**Outward shift of the neighbours and maximum shift of a host atom across point defects in crystals that contain indium**

The values below are calculated with PET-MAD-S 1.6+D3(BJ) in UPET and cover the outward shift of the neighbours and maximum shift of a host atom of 10 point defects in crystals that contain indium.

```json
[
  {"crystal": "In2SeS", "crystal structure": "R3m", "defect": "In vacancy (next to 1 In and 3 Se), cell of 27 atoms", "mean outward shift of neighbours (Å)": -0.798, "max. shift of a host atom (Å)": 1.258},
  {"crystal": "In2AsP", "crystal structure": "Pmm2", "defect": "As vacancy, +1% biaxial strain in the (100) plane, cell of 31 atoms", "mean outward shift of neighbours (Å)": -0.372, "max. shift of a host atom (Å)": 0.509},
  {"crystal": "AlIn6As7", "crystal structure": "Cm", "defect": "As vacancy (site 2 of 7), cell of 27 atoms", "mean outward shift of neighbours (Å)": -0.214, "max. shift of a host atom (Å)": 0.499},
  {"crystal": "InSb3Se6", "crystal structure": "R3m", "defect": "Se vacancy (site 6 of 6), cell of 29 atoms", "mean outward shift of neighbours (Å)": -0.070, "max. shift of a host atom (Å)": 0.493},
  {"crystal": "AlIn2N3", "crystal structure": "P3m1", "defect": "N vacancy (site 2 of 6), cell of 47 atoms", "mean outward shift of neighbours (Å)": 0.050, "max. shift of a host atom (Å)": 0.356},
  {"crystal": "ScAlGaInO6", "crystal structure": "R3", "defect": "In-on-Ga antisite, cell of 40 atoms", "mean outward shift of neighbours (Å)": 0.113, "max. shift of a host atom (Å)": 0.168},
  {"crystal": "Al2Ga3InN6", "crystal structure": "P3m1", "defect": "In-on-Ga antisite (site 2 of 3), cell of 36 atoms", "mean outward shift of neighbours (Å)": 0.159, "max. shift of a host atom (Å)": 0.161},
  {"crystal": "GaIn3P4", "crystal structure": "Cm", "defect": "Ga-on-In antisite (site 2 of 3), cell of 32 atoms", "mean outward shift of neighbours (Å)": -0.123, "max. shift of a host atom (Å)": 0.141},
  {"crystal": "ScAlInN3", "crystal structure": "P3m1", "defect": "Sc-on-Al antisite, −1.5% biaxial strain in the (0001) plane, cell of 24 atoms", "mean outward shift of neighbours (Å)": 0.076, "max. shift of a host atom (Å)": 0.087},
  {"crystal": "GaInTeSe", "crystal structure": "–", "defect": "Se-on-Te antisite, sheet, cell of 36 atoms", "mean outward shift of neighbours (Å)": -0.015, "max. shift of a host atom (Å)": 0.041}
]
```

Crystals with a larger outward shift of the neighbours tend to have a smaller maximum shift of a host atom, although the trend is not strict. The N vacancy in AlIn2N3 departs from this trend: its outward shift of the neighbours is larger than that of the Ga-on-In antisite in GaIn3P4 (0.050 Å against -0.123 Å), yet its maximum shift of a host atom is larger (0.356 Å against 0.141 Å). Another exception involves the In-on-Ga antisite in ScAlGaInO6 and the Se-on-Te antisite in GaInTeSe. The outward shift of the neighbours of the In-on-Ga antisite in ScAlGaInO6 is larger, at 0.113 Å compared with -0.015 Å, but its maximum shift of a host atom of 0.168 Å is larger than the 0.041 Å of the Se-on-Te antisite in GaInTeSe. Separating the 5 crystals that contain aluminium from the rest gives mean values of outward shift of the neighbours of 0.037 Å and -0.276 Å, respectively. With 0.159 Å, the In-on-Ga antisite in Al2Ga3InN6 tops the table in outward shift of the neighbours, and the In vacancy in In2SeS comes last with -0.798 Å.